Computed values of effective electron mass, band gap and mean nearest-neighbour distance for crystals of three elements

This entry records calculated effective electron mass, band gap and mean nearest-neighbour distance for 8 crystals of three elements. All values were obtained with r2SCAN+D3(BJ)-ATM+SOC as implemented in the unnamed plane-wave code.

\begin{tabular}{lrrrr}
\hline
crystal & structure & electron mass (mₑ) & band gap (eV) & mean nearest-neighbour distance (Å) \\
\hline
NaTaO3 & cubic perovskite & 0.42 & 2.674 & 2.132 \\
Pt3SnS8 & P-3m1 & 0.49 & 1.199 & 2.407 \\
KLiO & I4/mmm & 0.52 & 1.978 & 2.082 \\
LaAlO3 & cubic perovskite & 0.55 & 4.026 & 2.046 \\
PtSnS4 & P2/m & 0.55 & 1.339 & 2.423 \\
KAgO & I4/mmm & 0.62 & 1.923 & 2.251 \\
W3MoS8 & P-6m2 & 0.65 & 0.931 & 2.405 \\
PtSn3S8 & P-3m1 & 1.35 & 1.698 & 2.471 \\
\hline
\end{tabular}

- The largest mean nearest-neighbour distance in the table belongs to PtSn3S8, at 2.471 Å. The smallest belongs to LaAlO3, at 2.046 Å.
- On the whole, the mean nearest-neighbour distance is smaller where the band gap is larger, though the tendency is not strict.
- PtSn3S8 and W3MoS8 run against this tendency. PtSn3S8 has the larger band gap of the two (1.698 eV against 0.931 eV), yet its mean nearest-neighbour distance is larger (2.471 Å against 2.405 Å).